Table of mean nearest-neighbour distance and density for crystals of space group P4/mmm

For 7 crystals of space group P4/mmm, the table gives the mean nearest-neighbour distance and density as calculated with PBEsol in VASP 6.6.1. One column is not a calculated result: the mean atomic mass, which is fixed by the formula.

```
crystal,mean atomic mass (u),mean nearest-neighbour distance (Å),density (g/cm³)
ZnIn2Pt,122.53,2.7656,11.2
La2CrSnO6,54.45,2.1085,7.1
La3Al2CoO9,44.91,2.0370,6.9
LuAl2InAs4,80.43,2.7269,6.5
SrAg,97.75,3.3298,5.7
Ni3RuSi8,41.82,2.3383,5.2
Cs2AgBiBr6,106.21,2.9800,4.9
```

On the whole, the mean nearest-neighbour distance is larger where the mean atomic mass is higher. The tendency does not hold for ZnIn2Pt and SrAg: ZnIn2Pt has the higher mean atomic mass, 122.53 u against 97.75 u, but a smaller mean nearest-neighbour distance, 2.7656 Å against 3.3298 Å. At the top of the range of mean nearest-neighbour distance is SrAg with 3.3298 Å. At the bottom is La3Al2CoO9 with 2.0370 Å.